For 8 films with (100) faces, the ionisation energy, mean nearest-neighbour distance, electron affinity and band gap listed here were obtained from calculations with PBE, carried out in VASP 6.6.1.

| crystal | crystal structure | film | ionisation energy (eV) | mean nearest-neighbour distance (Å) | electron affinity (eV) | band gap (eV) |
|---|---|---|---|---|---|---|
| WO3(100) | P4/ncc | 8.0 Å | 8.557 | 1.79 | 6.7 | 1.862 |
| TaNbO5(100) | Pmn2_1 | 9.6 Å | 6.221 | 1.88 | 4.1 | 2.118 |
| SiO2(100) | rutile | 10.6 Å | 8.584 | 1.75 | 4.0 | 4.553 |
| In3SbP2(100) | Imm2 | 8.7 Å | 4.977 | 2.61 | 3.9 | 1.042 |
| Al3Sb2P(100) | I-4m2 | 4.2 Å | 4.979 | 2.49 | 3.8 | 1.163 |
| YSc4N5(100) | C2/m | 18.8 Å | 3.808 | 2.18 | 3.5 | 0.294 |
| Al2Ga3SbN6(100) | – | 10 Å, Sb at the surface | 5.120 | 1.91 | 2.9 | 2.194 |
| HfO2(100) | C2/m | 18.9 Å | 5.653 | 1.99 | 2.1 | 3.515 |

As a rule, the band gap and the ionisation energy rise together in this table, although individual crystals may depart from this. The tendency does not hold for Al2Ga3SbN6(100) and WO3(100). With a band gap of 2.194 eV, Al2Ga3SbN6(100) lies above WO3(100) at 1.862 eV, yet the ionisation energy of Al2Ga3SbN6(100) is lower, with 5.120 eV against 8.557 eV. Of the crystals listed, 4 contain oxygen. Their mean band gap is 3.012 eV, compared with 1.173 eV for the others.